Computed formation energy, density and mean nearest-neighbour distance across crystals of space group P-4m2

For 13 crystals of space group P-4m2, the table gives the formation energy, density and mean nearest-neighbour distance. These are calculated values, obtained with PBEsol in SIESTA 5.4.2. Unlike the other columns, the mean atomic mass comes from the formula alone and needs no calculation.

| crystal | formation energy (eV/atom) | density (g/cm³) | mean atomic mass (u) | mean nearest-neighbour distance (Å) |
|---|---|---|---|---|
| GaAlN2 | -1.1940 | 4.69 | 31.2 | 1.915 |
| HfSnS4 | -0.8989 | 5.59 | 70.9 | 2.517 |
| Zn4TeSeS2 | -0.5846 | 4.90 | 66.5 | 2.409 |
| Ba3Zr3In2N2 | -0.5658 | 6.50 | 94.3 | 2.577 |
| Zr3In2Pb3N2 | -0.3746 | 8.43 | 115.3 | 2.489 |
| NaCuHgTe2 | -0.1396 | 6.59 | 108.5 | 2.802 |
| Ca2Si3Pb3 | -0.1007 | 6.94 | 98.3 | 3.149 |
| In2Au2SnSb | -0.0957 | 9.66 | 144.0 | 2.879 |
| In2Ag2SnSb | 0.0381 | 7.65 | 114.3 | 2.885 |
| In2Cu2SnSb | 0.0662 | 7.59 | 99.5 | 2.767 |
| WSiC2 | 0.4458 | 8.27 | 59.0 | 1.950 |
| GaAs3N4 | 0.5345 | 5.18 | 43.8 | 2.015 |
| SiSn2C | 0.6819 | 5.34 | 69.4 | 2.355 |

The largest mean nearest-neighbour distance in the table belongs to Ca2Si3Pb3, at 3.149 Å. At the other end, GaAlN2 has the smallest mean nearest-neighbour distance, at 1.915 Å. Crystals with a larger mean nearest-neighbour distance tend to have a higher mean atomic mass as well, though the trend has exceptions.

There are exceptions, Ca2Si3Pb3 among them. Its mean nearest-neighbour distance (3.149 Å) is larger than that of Zr3In2Pb3N2 (2.489 Å), while its mean atomic mass (98.3 u) is lower than that of Zr3In2Pb3N2 (115.3 u). Consider In2Cu2SnSb 2.767 Å, In2Ag2SnSb 2.885 Å, In2Au2SnSb 2.879 Å. Only one element differs between neighbours, moving down a group, and the mean nearest-neighbour distance changes direction along the way.